Calculated values of heat capacity at 300 K, Grüneisen parameter and Debye temperature for 16 crystals that contain boron follow. Method: PBEsol, program: VASP.

| crystal | structure | isobaric heat capacity at 300 K (J/(K·mol of atoms)) | Grüneisen parameter at 300 K | elastic Debye temperature (K) |
|---|---|---|---|---|
| Ti2TaB6 | R-3m | 15 | 1.38 | 951.6 |
| Mg3TiB8 | P6/mmm | 16 | 1.32 | 1088.3 |
| TiMo2B6 | R-3m | 16 | 1.56 | 875.1 |
| GaB2SbAs2 | I-4m2 | 20 | 0.84 | 452.1 |
| WB | WC type | 21 | 1.66 | 366.9 |
| InB3P4 | P-43m | 18 | 0.75 | 616.1 |
| Al3BAs4 | P-43m | 21 | 0.65 | 422.5 |
| FeW2B2 | Immm | 20 | 1.82 | 586.3 |
| InBN2 | P-4m2 | 16 | 1.33 | 648.8 |
| HfB | rock salt | 21 | 1.30 | 393.7 |
| AlBAsN | R3m | 17 | 0.80 | 702.1 |
| BNO4 | I-4 | 13 | 0.78 | 925.0 |
| GaB3As4 | P-43m | 19 | 0.84 | 538.4 |
| ScZr2B6 | R-3m | 16 | 1.29 | 996.4 |
| Al5BN6 | P31m | 15 | 0.79 | 990.7 |
| TiTa2B6 | R-3m | 16 | 1.55 | 791.4 |

Crystals with a higher heat capacity at 300 K mostly have a lower Debye temperature. Counterexample: Mg3TiB8, heat capacity at 300 K 16 J/(K·mol of atoms), Debye temperature 1088.3 K, against BNO4, heat capacity at 300 K 13 J/(K·mol of atoms), Debye temperature 925.0 K. The heat capacity at 300 K is higher for Mg3TiB8, the Debye temperature higher. The 4 crystals that contain titanium have a mean Debye temperature of 926.6 K, the others one of 636.6 K.